## Maximum atomic spin moment and maximum gap near the Fermi level of point defects in crystals that contain hafnium

We report the maximum atomic spin moment and maximum gap near the Fermi level of 14 point defects in crystals that contain hafnium. The values were obtained from LDA calculations in SIESTA. The calculations used structures that had previously been relaxed with PBEsol.

| crystal | crystal structure | defect | max. spin moment of an atom (μB) | max. gap near the Fermi level (eV) |
|---|---|---|---|---|
| Zr3HfO8 | P-42m | Zr vacancy (site 1 of 2), cell of 23 atoms | 0.65 | 3.1 |
| HfZnCu2S4 | I-4 | Zn-on-Hf antisite, cell of 32 atoms | 0.00 | 1.4 |
| HfGeO4 | P6_3mc | H-doped, cell of 36 atoms | 0.33 | 3.1 |
| HfTi3O8 | C222 | N-doped, cell of 36 atoms | 0.69 | 1.2 |
| Ba2ZrHfO6 | P4/mmm | N-doped, cell of 30 atoms | 0.73 | 2.0 |
| ZrHfO4 | I-4m2 | Hf vacancy, cell of 29 atoms | 0.63 | 3.5 |
| ZrHf3O8 | P-4m2 | Hf vacancy (site 2 of 2), cell of 47 atoms | 0.61 | 3.5 |
| HfO2 | P4_2/nmc | Ta-doped, cell of 24 atoms | 0.63 | 3.9 |
| Sr2HfSnO6 | I4/m | Sr vacancy, cell of 29 atoms | 0.18 | 3.9 |
| HfTiO4 | P2_1 | Ti vacancy, cell of 23 atoms | 0.91 | 2.4 |
| HfSnO4 | Cmmm | Sn vacancy, cell of 23 atoms | 0.72 | 2.5 |
| Hf3TiO8 | I-42m | H interstitial, cell of 25 atoms | 0.53 | 3.4 |
| HfSiO4 | I4_1/amd | Re-doped, cell of 48 atoms | 0.72 | 2.3 |
| HfSe2 | – | Se vacancy, sheet, cell of 35 atoms | 0.01 | 0.8 |

The maximum atomic spin moment does not follow the maximum gap near the Fermi level in any clear way here. Of all crystals listed, the Ti vacancy in HfTiO4 has the largest maximum atomic spin moment (0.91 μB), while the Zn-on-Hf antisite in HfZnCu2S4 has the smallest maximum atomic spin moment (0.00 μB).